## A comparison of elastic constant C44, bulk modulus and volume per atom in crystals that contain vanadium

For this report, 9 crystals that contain vanadium were studied. Their elastic constant C44, bulk modulus and volume per atom, as calculated with MACE-MPA-0 in MACE, are shown in the table.

```
crystal	structure	C44 (GPa)	bulk modulus (GPa)	volume per atom (Å³)
VMn2Si	Heusler	109.86	231	11.5
Mg4VN4	P-43m	71.10	128	12.3
CaMgV2P4	P4/mmm	30.05	70	17.5
V6AuSi	Pm-3	59.65	160	13.7
VAlC2	P3m1	62.29	157	11.1
V7Ir	I4/mmm	57.89	211	13.5
Hf2Ta3V2C7	R3m	225.90	316	10.9
VAlC2	P6_3mc	69.59	180	11.8
VCrO3	R-3	84.33	212	10.5
```

The bulk modulus and the elastic constant C44 seem to follow each other: in most cases, a crystal with a higher bulk modulus also has a higher elastic constant C44. V7Ir and Mg4VN4 go against this tendency. V7Ir has the higher bulk modulus of the two (211 GPa against 128 GPa), but its elastic constant C44 (57.89 GPa) is lower than that of Mg4VN4 (71.10 GPa). Looking at the bulk modulus, the two ends of the range are Hf2Ta3V2C7 with 316 GPa and CaMgV2P4 with 70 GPa.